**Crystals that contain oxygen, calculated band gaps**

For 9 crystals that contain oxygen, band gaps were calculated with AM05 using SIESTA 5.4.2. The results are listed below. Before the calculations, each structure was relaxed with HSE06. The mean atomic mass is not a calculated result. It follows from the formula.

```json
[
  {"crystal": "Au2MoO4 (spinel)", "mean atomic mass (u)": 79, "band gap (eV)": 0.6},
  {"crystal": "LuVO4 (I4_1/a)", "mean atomic mass (u)": 48, "band gap (eV)": 2.7},
  {"crystal": "La2MnCdO6 (R-3)", "mean atomic mass (u)": 54, "band gap (eV)": 1.7},
  {"crystal": "CaMoO4 (I4_1/a)", "mean atomic mass (u)": 33, "band gap (eV)": 3.5},
  {"crystal": "ScVO4 (I4_1/amd)", "mean atomic mass (u)": 27, "band gap (eV)": 2.6},
  {"crystal": "SnO2 (Pa-3)", "mean atomic mass (u)": 50, "band gap (eV)": 0.8},
  {"crystal": "La2MnCdO6 (R3)", "mean atomic mass (u)": 54, "band gap (eV)": 1.7},
  {"crystal": "ZrSnO4 (P-42_1m)", "mean atomic mass (u)": 46, "band gap (eV)": 2.6},
  {"crystal": "Lu2VBiO8 (I-4)", "mean atomic mass (u)": 61, "band gap (eV)": 1.8}
]
```

- Band gap generally runs against mean atomic mass: crystals whose mean atomic mass is higher mostly have a smaller band gap.
- Lu2VBiO8 and SnO2 run against this tendency. Lu2VBiO8 has the higher mean atomic mass, 61 u against 50 u, yet its band gap is larger: 1.8 eV against 0.8 eV.
- The largest band gap in the table belongs to CaMoO4 at 3.5 eV, the smallest to Au2MoO4 at 0.6 eV.